Results for crystals of three elements: minimum direct gaps

For 9 crystals of three elements, the table gives the minimum direct gaps. These are calculated values, obtained with HSE06@PBE in GPAW. All calculations start from structures relaxed with PBEsol. Unlike the other columns, the mean atomic mass is taken from the formula rather than calculated.

| crystal | structure | minimum direct gap (eV) | mean atomic mass (u) |
|---|---|---|---|
| Na3InF6 | Fm-3m | 6.955 | 30 |
| BaCO3 | C2/m | 6.165 | 39 |
| SrNb2O6 | P4/mmm | 4.031 | 41 |
| BaSr3F8 | C2/m | 8.964 | 46 |
| NaAgCl2 | Amm2 | 3.648 | 50 |
| LiBiO3 | R3c | 1.954 | 53 |
| Cd4Te3Se | Pm | 1.216 | 114 |
| Cs2HgI4 | P2_1 | 2.948 | 139 |
| AgAuI2 | R3m | 1.142 | 140 |

As a rule, the mean atomic mass is lower where the minimum direct gap is larger, with some exceptions. Compare BaSr3F8 and BaCO3. The minimum direct gap is larger for BaSr3F8 (8.964 eV against 6.165 eV), but the mean atomic mass of BaSr3F8 is higher (46 u against 39 u), contrary to the trend. The minimum direct gap is largest for BaSr3F8, with 8.964 eV, and smallest for AgAuI2, with 1.142 eV.